**Notes on single layers: band gap, electron affinity and ionisation energy**

The table lists 13 single layers with their band gap, electron affinity and ionisation energy. All values were calculated with SCAN in VASP. Before these calculations, all structures were relaxed with rev-vdW-DF2.

| crystal | band gap (eV) | electron affinity (eV) | ionisation energy (eV) |
|---|---|---|---|
| MoO3 | 1.9 | 7.0 | 8.89 |
| Sn2AsBr | 0.7 | 4.6 | 5.29 |
| Sb4Te3Se3 | 0.7 | 4.6 | 5.29 |
| CrBr3 | 2.5 | 4.6 | 7.09 |
| GeBi2Te4 | 1.1 | 4.2 | 5.29 |
| SnPS3 | 1.9 | 4.1 | 6.01 |
| WS2 | 1.9 | 4.0 | 5.89 |
| MoTe2 | 1.2 | 3.8 | 4.97 |
| WSe2 | 1.7 | 3.6 | 5.27 |
| SnSe | 1.1 | 3.3 | 4.44 |
| SnO | 2.9 | 2.8 | 5.70 |
| GeC | 2.3 | 2.8 | 5.03 |
| SnPbO2 | 2.9 | 2.0 | 4.88 |

Crystals with a larger electron affinity tend to have a higher ionisation energy as well. The rule is not strict. Compare MoTe2 and SnO. The electron affinity of MoTe2 is larger, at 3.8 eV against 2.8 eV. Yet its ionisation energy is lower: 4.97 eV against 5.70 eV.

Among these crystals, the ionisation energy of MoO3 is highest, namely 8.89 eV. That of SnSe is lowest, namely 4.44 eV. Of the crystals listed, 3 contain oxygen. Their mean ionisation energy is 6.49 eV. The mean for the remainder is 5.46 eV.